Calculated volume per atom, density and minimum direct gap of crystals of two elements

The table below gives the volume per atom, density and minimum direct gap of 14 crystals of two elements, which I calculated with revPBE+D3(BJ) in GPAW 26.7.0. The mean atomic mass is not a calculated result but follows directly from the formula.

| crystal | structure | mean atomic mass (u) | volume per atom (Å³) | density (g/cm³) | minimum direct gap (eV) |
|---|---|---|---|---|---|
| CdTe | wurtzite | 120 | 33.833 | 5.89 | 0.9 |
| ZnTe | zinc blende | 96 | 27.584 | 5.81 | 1.5 |
| GaSb | zinc blende | 96 | 28.350 | 5.61 | 0.2 |
| SnSe2 | CdI2 type | 92 | 24.695 | 6.20 | 0.8 |
| CdS | zinc blende | 72 | 24.690 | 4.86 | 1.3 |
| SnS2 | CdI2 type | 61 | 21.593 | 4.69 | 1.7 |
| GaP | wurtzite | 50 | 20.372 | 4.10 | 1.5 |
| ZnS | zinc blende | 49 | 19.189 | 4.22 | 2.3 |
| GeO2 | rutile | 35 | 9.608 | 6.03 | 1.4 |
| GeO2 | I4_1/amd | 35 | 10.691 | 5.42 | 2.7 |
| AlP | wurtzite | 29 | 19.986 | 2.41 | 2.6 |
| MgS | rock salt | 28 | 16.744 | 2.79 | 4.3 |
| BP | wurtzite | 21 | 11.295 | 3.07 | 2.7 |
| AlH3 | R-3c | 8 | 7.622 | 1.63 | 3.1 |

Where the mean atomic mass is higher, the minimum direct gap tends to be smaller. SnS2 and GeO2 (rutile) go against this: SnS2 has the higher mean atomic mass of the two (61 u against 35 u), yet its minimum direct gap is larger (1.7 eV against 1.4 eV). Down the group, the minimum direct gap drops steadily: BP 2.7 eV, AlP 2.6 eV, GaP 1.5 eV.